### Crystals with the cubic perovskite structure that contain fluorine: band gap and lattice parameter a

Calculations with PBEsol+D3 in SIESTA 5.4.2 give the band gap and lattice parameter a of 7 crystals with the cubic perovskite structure that contain fluorine, collected in the table below. The column for mean atomic mass is the exception here: it is read off the formula, not computed.

| crystal | band gap (eV) | mean atomic mass (u) | a (Å) |
|---|---|---|---|
| KHgF3 | 0.7 | 59 | 4.47 |
| KPbF3 | 2.7 | 61 | 4.73 |
| KCdF3 | 3.0 | 42 | 4.37 |
| RbCdF3 | 3.1 | 51 | 4.40 |
| CsCdF3 | 3.3 | 60 | 4.45 |
| NaMgF3 | 5.9 | 21 | 3.92 |
| KMgF3 | 7.1 | 24 | 3.98 |

Looking at band gap alone, KMgF3 leads with 7.1 eV, and KHgF3 trails with 0.7 eV. Where the lattice parameter a is larger, the band gap is mostly smaller. The tendency has exceptions, among them CsCdF3 and KCdF3. Although the lattice parameter a of CsCdF3 is larger, at 4.45 Å against 4.37 Å, its band gap is larger: 3.3 eV against 3.0 eV. In the series KCdF3 3.0 eV, RbCdF3 3.1 eV, CsCdF3 3.3 eV, only one element changes, moving down its group, and the band gap grows every time. Although KHgF3 and CsCdF3 share nearly the same lattice parameter a (4.47 Å and 4.45 Å), they differ clearly in band gap, with 0.7 eV and 3.3 eV.